**Crystals of space group P4/mmm that contain carbon: mean nearest-neighbour distance, density of states near the Fermi level, Fermi velocity and lattice parameter c**

The table below lists the mean nearest-neighbour distance, density of states near the Fermi level, Fermi velocity and lattice parameter c of 7 crystals of space group P4/mmm that contain carbon, all calculated with PW91 in Quantum ESPRESSO.

| crystal | mean nearest-neighbour distance (Å) | DOS within 0.2 eV of the Fermi level (states/eV per atom) | mean Fermi velocity (×10⁵ m/s) | c (Å) |
|---|---|---|---|---|
| ZrVC2 | 2.209 | 0.5 | 3.88 | 4.42 |
| ZrTiC2 | 2.265 | 0.2 | 4.83 | 4.53 |
| HfTiCN | 2.220 | 0.3 | 6.67 | 4.50 |
| ZrSiC2 | 2.243 | 0.2 | 6.80 | 4.56 |
| ZrTaC2 | 2.283 | 0.3 | 7.36 | 4.57 |
| ZrHfCN | 2.310 | 0.2 | 8.44 | 4.62 |
| HfTaCN | 2.250 | 0.3 | 8.79 | 4.54 |

On the whole, mean nearest-neighbour distance goes up with lattice parameter c: where the lattice parameter c is larger, the mean nearest-neighbour distance tends to be larger too. This does not hold for ZrSiC2 and ZrTiC2, though: the lattice parameter c of ZrSiC2 is larger (4.56 Å compared with 4.53 Å), yet its mean nearest-neighbour distance is smaller than that of ZrTiC2 (2.243 Å compared with 2.265 Å).